**Crystals that contain bismuth: density, density of states near the Fermi level and volume per atom**

The density, density of states near the Fermi level and volume per atom shown below were computed for 14 crystals that contain bismuth using LDA in SIESTA. Unlike the other columns, the mean atomic mass is fixed by the formula and needs no calculation.

```
crystal           density (g/cm³)  mean atomic mass (u)  DOS within 0.2 eV of the Fermi level (states/eV per atom)  volume per atom (Å³)
TaBiH2S6 (R3)                5.78                 58.43                                                      0.553                16.778
Ni3Sn2Bi2 (C2/m)            10.72                118.78                                                      0.456                18.402
Al2BiSb (P4mm)               6.05                 96.18                                                      0.193                26.383
InBi (P4/nmm)                9.26                161.90                                                      0.263                29.047
InBi (NiAs type)             9.11                161.90                                                      0.586                29.505
InBi (R-3m)                  9.52                161.90                                                      0.546                28.242
AuBi4 (Ccce)                11.94                206.58                                                      0.395                28.718
In2CuBi2 (I4mm)              9.88                142.23                                                      0.491                23.909
BaBiO3 (C2/m)                8.07                 78.86                                                      0.094                16.235
RuBiO3 (P4mm)                9.67                 71.61                                                      0.548                12.296
GaNi2Bi (Pmc2_1)            10.59                 99.02                                                      0.347                15.534
Cd3BiAs (Cmme)               7.82                124.23                                                      0.349                26.389
MgBi (WC type)               7.31                116.64                                                      0.505                26.504
In2NiBi2 (I4mm)             10.03                141.26                                                      0.536                23.378
```

The largest volume per atom in the table belongs to InBi (NiAs type) (29.505 Å³), and the smallest to RuBiO3 (12.296 Å³). A larger volume per atom generally goes along with a higher mean atomic mass in this set. Among the departures from this tendency is Al2BiSb. Its volume per atom of 26.383 Å³ exceeds the 18.402 Å³ of Ni3Sn2Bi2, whereas its mean atomic mass (96.18 u) is lower than the 118.78 u found for Ni3Sn2Bi2. A second exception concerns MgBi and In2CuBi2. Although MgBi has the larger volume per atom (26.504 Å³ against 23.909 Å³), its mean atomic mass is lower than that of In2CuBi2 (116.64 u against 142.23 u). The mean volume per atom is 26.816 Å³ among the 5 crystals that contain indium and 20.804 Å³ among the remaining ones.